# Table of Fermi velocity and density of states near the Fermi level for crystals that contain nitrogen

For 9 crystals that contain nitrogen we computed the Fermi velocity and density of states near the Fermi level with WC in FLEUR MaX-R8.1, and the results are collected in the table. We did not relax the structures with the same method. They had been relaxed with LDA before these calculations. The mean atomic mass in the table is not a result of the calculations but follows directly from the formula.

```
crystal	structure	mean atomic mass (u)	mean Fermi velocity (×10⁵ m/s)	DOS within 0.2 eV of the Fermi level (states/eV per atom)
ZrTiN2	P-6m2	41.8	5.43	0.3
ZrMoN2	P-6m2	53.8	2.66	0.5
AlWN2	Pmm2	59.7	5.38	0.2
TiTaN2	P-6m2	64.2	3.94	0.4
WMoN2	Pmm2	77.0	5.69	0.5
RuWN2	Pmm2	78.2	3.14	0.5
Hf2CN	P-3m1	95.7	5.55	0.3
HfN	rock salt	96.2	11.19	0.3
WN	WC type	98.9	7.48	0.5
```

Crystals with a higher mean atomic mass tend to have a higher Fermi velocity as well, though this is not a strict rule. The tendency does not hold for RuWN2 and ZrTiN2. The mean atomic mass of RuWN2 is higher, 78.2 u compared with 41.8 u, but its Fermi velocity, 3.14 ×10⁵ m/s, is lower than that of ZrTiN2, 5.43 ×10⁵ m/s. With nearly equal mean atomic mass (95.7 u and 96.2 u), Hf2CN and HfN still end up with quite different values of the Fermi velocity, 5.55 ×10⁵ m/s and 11.19 ×10⁵ m/s.